**Table of density of states near the Fermi level and degree of spin polarisation near the Fermi level for crystals of space group P4mm**

Listed below are 14 crystals of space group P4mm together with their density of states near the Fermi level and degree of spin polarisation near the Fermi level. All values were calculated with PBEsol using VASP 6.6.1.

| crystal | DOS within 0.2 eV of the Fermi level (states/eV per atom) | degree of spin polarisation (%) |
|---|---|---|
| YFeBC | 0.68 | 55 |
| CdFePtPb | 1.02 | 69 |
| ZrFeBC | 0.45 | 57 |
| Fe3PdPt | 0.74 | 34 |
| Co2Ni2Pt3Ru | 1.22 | 34 |
| Mn3Ir3Sn2 | 0.90 | 10 |
| MnCo2Ni2Pt3 | 1.42 | 15 |
| Li2Cr2CS | 0.74 | 2 |
| Mn3Rh3Sn2 | 1.01 | 2 |
| FeCu2MoSb2 | 1.09 | 48 |
| Y2CoNiO6 | 0.47 | 42 |
| NiIrRuGe | 1.08 | 14 |
| Mn3Ni2Pt3 | 1.09 | 3 |
| Mn3Co3Sn2 | 1.15 | 30 |

The degree of spin polarisation near the Fermi level does not follow a single direction down the group (Mn3Co3Sn2 30 %, Mn3Rh3Sn2 2 %, Mn3Ir3Sn2 10 %). When the density of states near the Fermi level and the degree of spin polarisation near the Fermi level are compared across the table, no consistent relation is found. FeCu2MoSb2 and NiIrRuGe are almost alike in density of states near the Fermi level (1.09 states/eV per atom, 1.08 states/eV per atom) but clearly apart in degree of spin polarisation near the Fermi level (48 %, 14 %). Calculations like these leave open whether all listed crystals can be made, since some of them exist only on paper.